# Calculated minimum direct gaps of crystals of two elements

I calculated the minimum direct gaps of 12 crystals of two elements with PBEsol, using PySCF, and collected the results in the table below. I took the crystal structures as relaxed with LDA and did not relax them again. Note on the mean atomic mass: it is derived from the formula, not from the calculations.

| crystal | minimum direct gap (eV) | mean atomic mass (u) |
|---|---|---|
| CO2 (Fd-3m) | 4.66 | 15 |
| Al2O3 (R-3c) | 6.23 | 20 |
| AlN (wurtzite) | 4.47 | 20 |
| TiO2 (Fd-3m) | 3.32 | 27 |
| K3P (P6_3/mmc) | 0.64 | 37 |
| Ge3N4 (Fd-3m) | 2.18 | 39 |
| Zr3N4 (Fd-3m) | 0.61 | 47 |
| SrS (rock salt) | 3.07 | 60 |
| SnC (P6_3mc) | 1.98 | 65 |
| HfO2 (P2_1/c) | 4.10 | 70 |
| CdSe (wurtzite) | 0.58 | 96 |
| CdTe (wurtzite) | 0.83 | 120 |

Most crystals with a higher mean atomic mass come out with a smaller minimum direct gap. Compare HfO2 with K3P. With 70 u against 37 u, HfO2 has a higher mean atomic mass, yet its minimum direct gap of 4.10 eV is larger than the 0.64 eV of K3P. The mean minimum direct gap comes to 4.58 eV over the 4 crystals that contain oxygen, and to 1.79 eV over all others.